# Results for minimum optical phonon frequency and longitudinal speed of sound of crystals of space group Cm

The minimum optical phonon frequency and longitudinal speed of sound of 15 crystals of space group Cm have been calculated with GFN1-xTB, using tblite 0.8.0. The results are collected in the following table.

| crystal | min. optical phonon at Γ (cm⁻¹) | longitudinal speed of sound (km/s) |
|---|---|---|
| AlGaInP3 | 68.41 | 5.66 |
| Al5InAs3P3 | 18.55 | 5.42 |
| Si5Ge4PbC2 | 61.33 | 5.64 |
| Al2GaAs2P | 66.11 | 5.34 |
| In6SbAsP4 | 24.37 | 4.16 |
| Ga5SbAs3P | 37.69 | 4.47 |
| Al2Ga3InP6 | 49.97 | 5.86 |
| AlGa5As6 | 45.29 | 4.38 |
| AlGa6Sb2As5 | 27.10 | 4.27 |
| Ga5SbAs4 | 36.87 | 4.26 |
| Al2Ga2InP5 | 61.75 | 5.92 |
| Si4GeC5 | 184.36 | 10.24 |
| Si5Ge8Sn3 | 32.77 | 5.06 |
| Si3Ge7 | 61.90 | 5.44 |
| Si7Ge4Sn3 | 37.00 | 5.41 |

The minimum optical phonon frequency ranges from 18.55 cm⁻¹ for Al5InAs3P3 to 184.36 cm⁻¹ for Si4GeC5. A tendency is seen for the longitudinal speed of sound to rise with the minimum optical phonon frequency: a higher minimum optical phonon frequency mostly goes with a higher longitudinal speed of sound. One exception is given by AlGa5As6, whose minimum optical phonon frequency (45.29 cm⁻¹) is higher than that of Al5InAs3P3 (18.55 cm⁻¹) while its longitudinal speed of sound (4.38 km/s) is lower than that of Al5InAs3P3 (5.42 km/s).